Computed density, minimum direct gap and mean nearest-neighbour distance of crystals of space group P-6m2

The table lists 11 crystals of space group P-6m2 together with their density, minimum direct gap and mean nearest-neighbour distance, calculated with AM05 in Quantum ESPRESSO 7.5. Unlike the other columns, the mean atomic mass is obtained from the formula and not from calculation.

| crystal | density (g/cm³) | mean atomic mass (u) | minimum direct gap (eV) | mean nearest-neighbour distance (Å) |
|---|---|---|---|---|
| KZnP | 3.1 | 45.15 | 0.99 | 2.703 |
| BaLiBi | 5.9 | 117.75 | 0.34 | 3.109 |
| BaLiSb | 4.7 | 88.68 | 0.63 | 3.052 |
| BaLiAs | 4.6 | 73.06 | 0.56 | 2.884 |
| Y2ScAlO6 | 4.6 | 34.57 | 3.17 | 2.013 |
| AlGaIn2S6 | 4.2 | 51.87 | 0.33 | 2.434 |
| KZnAs | 3.8 | 59.80 | 0.43 | 2.794 |
| BaLiP | 3.9 | 58.41 | 0.66 | 2.813 |
| KSrCO3F | 3.0 | 29.39 | 4.27 | 1.836 |
| AlGaIn2O6 | 6.2 | 42.23 | 2.13 | 1.967 |
| KZnSb | 4.0 | 75.41 | 0.64 | 2.966 |

Of all crystals listed, KSrCO3F has the largest minimum direct gap (4.27 eV) and AlGaIn2S6 the smallest (0.33 eV). The mean atomic mass and the minimum direct gap tend to move in opposite directions across the table. Of BaLiSb and AlGaIn2S6, it is BaLiSb that has the higher mean atomic mass (88.68 u, against 51.87 u for AlGaIn2S6). Its minimum direct gap, however, is larger: 0.63 eV against 0.33 eV. A further exception is KZnSb, whose mean atomic mass of 75.41 u is higher than the 59.80 u of KZnAs, while its minimum direct gap of 0.64 eV is larger than that of KZnAs (0.43 eV). The minimum direct gap in the series KZnP 0.99 eV, KZnAs 0.43 eV, KZnSb 0.64 eV, whose members differ only by one element descending its group, does not vary monotonically.